Table of minimum direct gaps for crystals of space group Amm2

For 11 crystals of space group Amm2, the minimum direct gaps were calculated with GLLB-SC using GPAW 26.7.0, and the results are collected below. Lattice parameters and atomic positions were fixed at the values from a rev-vdW-DF2 relaxation. Mean atomic masses follow directly from the formulas and are not calculation results.

| crystal | minimum direct gap (eV) | mean atomic mass (u) |
|---|---|---|
| AlB2N3 | 5.3 | 15 |
| InB2N3 | 0.9 | 30 |
| Tl2ICl | 2.9 | 143 |
| Pb2AsI | 0.9 | 154 |
| ScB2N3 | 1.8 | 18 |
| MoSiH4N2 | 3.0 | 20 |
| ScB7N8 | 4.1 | 15 |
| MoSiN2F4 | 3.9 | 29 |
| AlBN2 | 5.5 | 16 |
| Sn2SeS | 1.2 | 87 |
| MoSiBr4N2 | 3.0 | 59 |

- The mean minimum direct gap is 3.4 eV among the 8 crystals that contain nitrogen and 1.7 eV among the rest.
- In most cases, the larger the minimum direct gap, the lower the mean atomic mass.
- Tl2ICl runs against this trend: its minimum direct gap is larger than that of InB2N3 (2.9 eV against 0.9 eV), yet its mean atomic mass is higher (143 u against 30 u).